This page collects the calculated band gap, formation energy and lattice parameter a of 6 crystals of space group I-42m that contain sulfur, obtained with rev-vdW-DF2 in VASP. The mean atomic mass follows from the formula alone and was not calculated.

| crystal | band gap (eV) | formation energy (eV/atom) | a (Å) | mean atomic mass (u) |
|---|---|---|---|---|
| ZnCu2GeS4 | 0.278 | −0.5469 | 5.32 | 49.2 |
| ZnGa2S4 | 1.874 | −0.8376 | 5.19 | 47.6 |
| Si3GeS8 | 1.115 | −0.6271 | 4.81 | 34.4 |
| TiZnCu2S4 | 0.582 | −0.8453 | 5.37 | 46.1 |
| SiGe3S8 | 0.932 | −0.4753 | 4.90 | 41.9 |
| Cu2WS4 | 1.439 | −0.5299 | 5.42 | 62.7 |

Cu2WS4 has the largest lattice parameter a in the table, 5.42 Å, and Si3GeS8 the smallest lattice parameter a, 4.81 Å. Where the mean atomic mass is higher, the lattice parameter a is usually larger too. One exception is ZnCu2GeS4 compared with TiZnCu2S4: a higher mean atomic mass (49.2 u against 46.1 u), but a smaller lattice parameter a (5.32 Å against 5.37 Å). Crystals that contain copper (3 in the table) average 5.37 Å in lattice parameter a, the rest 4.97 Å.